### Calculated band gaps for crystals that contain indium

For 12 crystals that contain indium, the table gives the band gaps as calculated with r2SCAN in VASP 6.6.1. Structures were not relaxed with the method used here but earlier, with PBE+D3(BJ). Mean atomic masses come straight from the formula, not from the calculations.

| crystal | band gap (eV) | mean atomic mass (u) |
|---|---|---|
| In2CuBi2 (I4mm) | 0.000 | 142.2 |
| InSb3Te6 (R3m) | 0.000 | 124.6 |
| InTe (P-6m2) | 0.622 | 121.2 |
| GaIn3Te4 (P3m1) | 0.386 | 115.6 |
| VInTe4 (P-6m2) | 0.000 | 112.7 |
| Ga3InTe4 (P3m1) | 0.293 | 104.3 |
| GaInTeSe (P3m1) | 0.398 | 97.8 |
| InS (C2/m) | 1.152 | 73.4 |
| LiInPI (R3m) | 0.932 | 69.9 |
| LiInPBr (R3m) | 1.106 | 58.2 |
| LiInPCl (R3m) | 1.299 | 47.0 |
| AlInO3 (R3m) | 0.929 | 38.0 |

The series LiInPCl 1.299 eV, LiInPBr 1.106 eV, LiInPI 0.932 eV replaces one element by the next in its group, and each step lowers the band gap. On the whole, the band gap is smaller where the mean atomic mass is higher. Against this tendency, InTe has a higher mean atomic mass than Ga3InTe4 (121.2 u against 104.3 u) and still a larger band gap (0.622 eV against 0.293 eV). For the 3 crystals that contain phosphorus, the band gap averages 1.112 eV. The other crystals average 0.420 eV.